### Crystals of the WC type and their product of resistivity and mean free path and basal-plane Drude plasma energy

The table below lists the product of resistivity and mean free path and basal-plane Drude plasma energy of 7 crystals of the WC type, as calculated with PBEsol in FLEUR. All calculations start from geometries that had been relaxed with PBE. The column for mean atomic mass follows from the formula of each crystal and does not depend on the calculations.

```
crystal,resistivity × mean free path (×10⁻¹⁶ Ω m²),mean atomic mass (u),basal-plane Drude plasma energy (eV)
NbN,61.22,53.5,1.7
AlCu,12.60,45.3,6.3
AlAg,12.07,67.4,6.9
RuRe,5.82,143.6,7.2
LiPt,9.90,101.0,7.9
IrRu,5.08,146.6,8.0
LiIr,8.01,99.6,8.5
```

Among the crystals in the table, NbN has the largest product of resistivity and mean free path, at 61.22 ×10⁻¹⁶ Ω m², while IrRu has the smallest, at 5.08 ×10⁻¹⁶ Ω m². A higher mean atomic mass is usually accompanied by a smaller product of resistivity and mean free path in this table. Not every crystal fits. NbN has a higher mean atomic mass than AlCu (53.5 u against 45.3 u), but a larger product of resistivity and mean free path (61.22 ×10⁻¹⁶ Ω m² against 12.60 ×10⁻¹⁶ Ω m²).